**Effective hole mass and volume per atom across crystals that contain selenium**

The table below covers 16 crystals that contain selenium. The effective hole mass and volume per atom in it were calculated with PBE+D3(BJ), using the unnamed code. The mean atomic mass column is just worked out from the formula of each crystal. Whether all of these crystals can be made is a separate question that calculations of this kind do not answer, since some exist only on paper.

```
crystal,structure,mean atomic mass (u),hole mass (mₑ),volume per atom (Å³)
Al8Se5S3,P3m1,44.18,0.499,23.4
Al3GaTeSe3,Cm,64.40,0.360,26.0
WMo3SeS7,P3m1,64.59,0.938,17.6
Mo4Se3S5,P3m1,65.08,0.948,18.2
Ga8Se7S,Cm,71.42,0.237,24.1
Al3GaIn4Se6S2,P3m1,71.74,0.321,25.9
Sn4Se3S5,Cm,72.67,0.589,23.7
Sn4Se3S5,Pm,72.67,0.589,23.7
Mo3Se5S,Cm,79.42,0.864,19.3
CdSe5,Pmn2_1,84.54,0.762,31.9
GaIn3Se3S,Pm,85.39,0.161,27.3
W2SeS3,Cm,90.47,0.680,18.0
In4Se3S,Pm,91.03,0.153,28.5
Mo2TeSe3,P3m1,92.74,1.164,20.8
WSeS,R3m,98.29,0.707,18.5
WSeS,P-6m2,98.29,0.797,18.6
```

Now compare effective hole mass with volume per atom: crystals with a larger effective hole mass mostly have a smaller volume per atom. Against the trend, CdSe5 has a larger effective hole mass than Al8Se5S3, 0.762 mₑ against 0.499 mₑ, and a volume per atom that is larger, 31.9 Å³ against 23.4 Å³. The 3 crystals that contain indium have a mean effective hole mass of 0.212 mₑ, and the rest have one of 0.703 mₑ. The effective hole mass spans from 0.153 mₑ for In4Se3S up to 1.164 mₑ for Mo2TeSe3.